Density and lattice parameter c of crystals of space group Pm that contain silver

We collect here the density and lattice parameter c of 8 crystals of space group Pm that contain silver. PBE calculations in Quantum ESPRESSO 7.5 provide every value.

```
crystal,density (g/cm³),c (Å)
KAgH2O2,3.5,6.708
LiAgCO3,3.9,4.956
NaAgH2O2,4.0,5.925
Ag2H2SO,4.7,4.939
AlCu4Ag,8.0,6.456
AlCuAg4,8.8,6.927
CuAg5Sn2,9.4,6.009
NiAg5Sn2,9.6,6.033
```

NiAg5Sn2 has the highest density in the table, 9.6 g/cm³, and KAgH2O2 the lowest, 3.5 g/cm³. The lattice parameter c varies from crystal to crystal without any evident link to the density. Of the crystals in the table, 4 contain oxygen. Their mean density is 4.0 g/cm³, against 8.9 g/cm³ for the remainder.